### Table of band gaps for crystals of space group C2/m

This table lists the band gaps of 9 crystals of space group C2/m, which I calculated with r2SCAN+D3(BJ) in the unnamed code. All structures come from an earlier relaxation with PBE+D3(BJ), and I used them as they were. Unlike the other columns, the mean atomic mass needs no calculation beyond the formula.

```
crystal,band gap (eV),mean atomic mass (u)
BiSbTe3,0.208,143
InBiTe3,0.000,141
WMoSe4,0.915,99
Sb4As3Br3,0.000,95
BiSbS3,0.439,85
Zr2Cd2P3Cl3,1.045,61
HfVS4,0.000,60
Cd2Ge2P3Cl3,0.000,57
Ti2Cd2P3Cl3,0.455,52
```

With mean atomic mass values of 61 u and 60 u, Zr2Cd2P3Cl3 and HfVS4 are almost alike in this respect. Their band gap values, 1.045 eV and 0.000 eV, are not. Knowing the mean atomic mass of a crystal in this table tells little about its band gap.